The table below lists the Poisson's ratio, Young's modulus and volume per atom of 12 crystals that contain silicon, all calculated with SevenNet-l3i5 in SevenNet.

| crystal | Poisson's ratio | Young's modulus (GPa) | volume per atom (Å³) |
|---|---|---|---|
| RuMoSi (half-Heusler) | 0.45 | 64 | 16.082 |
| LuTiSi2O7 (C2/c) | 0.36 | 123 | 12.044 |
| MgSiAs2 (Pna2_1) | 0.35 | 53 | 24.233 |
| MgSiAs2 (I-42d) | 0.34 | 54 | 24.098 |
| ZrTa3Si8 (Amm2) | 0.34 | 159 | 15.478 |
| ZrTa2Si9C12 (P31m) | 0.30 | 232 | 11.580 |
| SiGePb2O8 (Pmmm) | 0.29 | 190 | 11.633 |
| Hf2SiGeO8 (Immm) | 0.28 | 296 | 10.764 |
| Hf2SiGeO8 (Cmmm) | 0.28 | 302 | 10.757 |
| Sr3Si2P4 (C2/c) | 0.27 | 64 | 25.219 |
| ZnSiO3 (R3c) | 0.27 | 315 | 8.728 |
| SiGeSnO6 (P1) | 0.23 | 49 | 15.150 |

The values of volume per atom span the interval between ZnSiO3, at 8.728 Å³, and Sr3Si2P4, at 25.219 Å³. The volume per atom and the Young's modulus tend to move in opposite directions: most crystals with a larger volume per atom have a lower Young's modulus. A case that does not fit is that of Sr3Si2P4 and SiGeSnO6. The volume per atom is 25.219 Å³ for Sr3Si2P4 and 15.150 Å³ for SiGeSnO6, and the Young's modulus is 64 GPa and 49 GPa, so the crystal with the larger volume per atom here has the higher Young's modulus. The 6 crystals that contain oxygen have a mean volume per atom of 11.513 Å³, compared with 19.448 Å³ for the others.